The density and mean nearest-neighbour distance given here for 10 crystals of space group C2/m that contain oxygen are calculated values, obtained with MACE-MPA-0 in MACE 0.3.16. No calculation is involved in the mean atomic mass, which is given by the formula of each crystal.

```json
[
  {"crystal": "Li4NbCu3O8", "density (g/cm³)": 4.6, "mean nearest-neighbour distance (Å)": 1.9912, "mean atomic mass (u)": 27},
  {"crystal": "In2Si2O7", "density (g/cm³)": 4.8, "mean nearest-neighbour distance (Å)": 1.7342, "mean atomic mass (u)": 36},
  {"crystal": "NaLiCO3", "density (g/cm³)": 2.1, "mean nearest-neighbour distance (Å)": 1.6004, "mean atomic mass (u)": 15},
  {"crystal": "ZrV3O8", "density (g/cm³)": 4.7, "mean nearest-neighbour distance (Å)": 1.9417, "mean atomic mass (u)": 31},
  {"crystal": "Ba2RuPbO6", "density (g/cm³)": 7.4, "mean nearest-neighbour distance (Å)": 2.2287, "mean atomic mass (u)": 68},
  {"crystal": "Sr2HfPbO6", "density (g/cm³)": 7.5, "mean nearest-neighbour distance (Å)": 2.1786, "mean atomic mass (u)": 66},
  {"crystal": "In4SiO8", "density (g/cm³)": 5.8, "mean nearest-neighbour distance (Å)": 1.9858, "mean atomic mass (u)": 47},
  {"crystal": "ZrHf2VO8", "density (g/cm³)": 8.1, "mean nearest-neighbour distance (Å)": 2.1336, "mean atomic mass (u)": 52},
  {"crystal": "VInCd2O6", "density (g/cm³)": 6.6, "mean nearest-neighbour distance (Å)": 1.9960, "mean atomic mass (u)": 49},
  {"crystal": "YIn2Cu3O6", "density (g/cm³)": 5.6, "mean nearest-neighbour distance (Å)": 1.9512, "mean atomic mass (u)": 50}
]
```

A general tendency is observed for the mean atomic mass and the mean nearest-neighbour distance to rise together. One departure is seen for In2Si2O7, whose mean atomic mass of 36 u is higher than the 27 u of Li4NbCu3O8, while its mean nearest-neighbour distance of 1.7342 Å is smaller than the 1.9912 Å of Li4NbCu3O8.